### Calculated maximum atomic spin moment and gap between filled and empty levels for point defects in crystals that contain silicon

The table below covers 14 point defects in crystals that contain silicon. Its columns give the maximum atomic spin moment and gap between filled and empty levels. None of these values was measured. They come from PBE calculations in ABINIT.

| crystal | crystal structure | defect | max. spin moment of an atom (μB) | gap between filled and empty levels (eV) |
|---|---|---|---|---|
| Si4SnC5 | P3m1 | Bi-doped, cell of 40 atoms | 0.332 | 0.0 |
| Zn2SiO4 | I-42d | Zn vacancy, cell of 27 atoms | 0.193 | 0.0 |
| Si3N4 | P31c | N vacancy (site 4 of 4), cell of 27 atoms | 0.119 | 0.0 |
| SiC | P6_3mc | Si vacancy (site 1 of 2), +1.2% biaxial strain in the (0001) plane, cell of 31 atoms | 0.000 | 0.0 |
| TiSiO4 | Pmn2_1 | 12.5% As | 0.344 | 0.0 |
| Al2SiO5 | Pnnm | Zn-doped, cell of 32 atoms | 0.174 | 0.2 |
| Si2GeN4 | P1 | Sb-doped, cell of 28 atoms | 0.264 | 0.2 |
| SnSiO4 | I4_1/amd | Si vacancy, cell of 35 atoms | 0.820 | 0.2 |
| Zr3Si3N8 | R3 | B-doped, cell of 28 atoms | 0.487 | 0.3 |
| Li2Si2O5 | Ccc2 | B-doped, cell of 36 atoms | 0.547 | 0.4 |
| LiSi2N3 | Cmc2_1 | Sb-doped, cell of 36 atoms | 0.294 | 0.4 |
| Si5GeN8 | Pm | C-doped, cell of 28 atoms | 0.537 | 0.5 |
| Si2N2O | Cmc2_1 | C-doped, cell of 30 atoms | 0.556 | 1.3 |
| Si2CO6 | C2 | H interstitial, cell of 37 atoms | 0.557 | 1.9 |

The maximum atomic spin moment spans a range from 0.000 μB for the Si vacancy in SiC to 0.820 μB for the Si vacancy in SnSiO4. Crystals with a larger gap between filled and empty levels tend to have a larger maximum atomic spin moment as well. Compare Zn-doped Al2SiO5 with Bi-doped Si4SnC5. The gap between filled and empty levels is 0.2 eV for Zn-doped Al2SiO5 and 0.0 eV for Bi-doped Si4SnC5. By the tendency, you would expect the opposite of what we find: the maximum atomic spin moment of Zn-doped Al2SiO5 is smaller, 0.174 μB against 0.332 μB.